The elastic constant C12, density and Debye temperature shown here were obtained from PET-MAD-S 1.6 calculations in UPET for 9 crystals of space group Pm-3m.

| crystal | C12 (GPa) | density (g/cm³) | elastic Debye temperature (K) |
|---|---|---|---|
| Ta3NbC4 | 77.2 | 12.741 | 485.6 |
| Ba3GeSe4 | 15.4 | 4.935 | 226.5 |
| LaB6 | 40.9 | 4.659 | 666.6 |
| Sr3GeSe4 | 15.6 | 4.646 | 276.0 |
| Ca3GeSe4 | 18.5 | 4.139 | 318.6 |
| Mg3GaAs | 12.7 | 2.909 | 260.2 |
| Ca3AsF3 | 16.0 | 2.714 | 410.8 |
| Ca3PF3 | 16.0 | 2.352 | 466.2 |
| Ca3PCl3 | 13.1 | 2.326 | 393.9 |

Crystals with a higher Debye temperature tended to have a higher elastic constant C12 as well. Ca3PCl3 and Sr3GeSe4 went against this. With 393.9 K, Ca3PCl3 had a higher Debye temperature than Sr3GeSe4, which had 276.0 K. Even so, the elastic constant C12 of Ca3PCl3, 13.1 GPa, was lower than that of Sr3GeSe4, 15.6 GPa. LaB6 came out with the highest Debye temperature, 666.6 K, and Ba3GeSe4 with the lowest Debye temperature, 226.5 K.